# Net spin moment per atom and density of states near the Fermi level for a set of films with (100) faces

For 13 films with (100) faces, the table gives the net spin moment per atom and density of states near the Fermi level as calculated with r2SCAN. The calculations were run in the unnamed plane-wave code. Before these calculations, the structures had been relaxed with PBEsol.

```
crystal          crystal structure                     film  net moment per atom (μB)  DOS within 0.2 eV of the Fermi level (states/eV per atom)
TiVO4(100)                 P-42_1m                    4.6 Å                       0.2                                                        0.2
AlCoRh2(100)                     –   8 Å, Al at the surface                       0.7                                                        0.7
ThFe2Si2(100)               I4/mmm                    4.0 Å                       0.5                                                        0.6
YMnAl(100)                  P4/nmm                   10.5 Å                       1.0                                                        0.7
FeP(100)                      Pnma                   10.2 Å                       0.6                                                        0.6
VMnO4(100)                    Cmmm                   12.6 Å                       0.7                                                        0.2
Ti2Nb2SeO7(100)                  –  13 Å, Se at the surface                       0.1                                                        0.4
ThCo2Si2(100)               I4/mmm                    8.0 Å                       0.0                                                        0.5
VO2(100)                         –    9 Å, O at the surface                       0.3                                                        0.3
CaRuO3(100)                   Pnma                   11.1 Å                       0.4                                                        0.2
NaMnP(100)                  P4/nmm                    7.4 Å                       0.9                                                        0.5
Co3B(100)                     Pnma                    7.6 Å                       1.1                                                        0.8
CoNiRh2(100)                     –   8 Å, Ni at the surface                       1.2                                                        0.9
```

Taking the 5 crystals that contain oxygen on their own, their density of states near the Fermi level averages 0.3 states/eV per atom, against 0.7 states/eV per atom for the rest. Looking down the columns, the crystals with the larger net spin moment per atom usually also have the higher density of states near the Fermi level. Compare VMnO4(100) and ThCo2Si2(100): the net spin moment per atom is larger for VMnO4(100) (0.7 μB, against 0.0 μB), but the density of states near the Fermi level is lower (0.2 states/eV per atom, against 0.5 states/eV per atom).